**Effective hole mass, band gap, formation energy and volume per atom of crystals that contain germanium**

Calculated values (r2SCAN+rVV10, VASP) of the effective hole mass, band gap, formation energy and volume per atom are listed for 13 crystals that contain germanium.

| crystal | structure | hole mass (mₑ) | band gap (eV) | formation energy (eV/atom) | volume per atom (Å³) |
|---|---|---|---|---|---|
| GeBi4Te6S | P-3m1 | 0.20 | 0.58 | -0.259 | 32.3 |
| GeSb2Te2Se2 | R3m | 0.38 | 0.60 | -0.152 | 28.5 |
| GeBi3SbSe7 | P3m1 | 0.26 | 0.50 | -0.359 | 27.5 |
| ScGeBi3Se7 | P3m1 | 0.49 | 0.92 | -0.687 | 26.9 |
| Ge2TeSe | Pmc2_1 | 0.47 | 0.71 | -0.093 | 26.2 |
| Ge2Bi2Se5 | P-3m1 | 0.24 | 0.60 | -0.308 | 25.9 |
| Ge8Te3Se4S | Pm | 0.42 | 0.80 | -0.132 | 25.2 |
| Ge4Se3S | P-1 | 1.08 | 1.08 | -0.240 | 22.9 |
| Ge2SeS | P2_1/c | 0.99 | 1.11 | -0.265 | 22.4 |
| SiGe | zinc blende | 0.16 | 0.72 | 0.015 | 21.2 |
| MgHfGe2O5 | P3m1 | 4.30 | 1.22 | -2.158 | 14.9 |
| GeO | Cmce | 0.96 | 2.07 | -1.083 | 14.6 |
| Lu2Ge2O5 | P-3m1 | 1.55 | 0.73 | -2.288 | 13.9 |

Range of the effective hole mass: from 0.16 mₑ for SiGe to 4.30 mₑ for MgHfGe2O5. The effective hole mass tends to be larger where the band gap is larger. An exception: the band gap of SiGe is larger than that of GeBi3SbSe7 (0.72 eV against 0.50 eV), but its effective hole mass is smaller (0.16 mₑ against 0.26 mₑ). Average effective hole mass of the 3 crystals that contain oxygen: 2.27 mₑ. Of the others: 0.47 mₑ.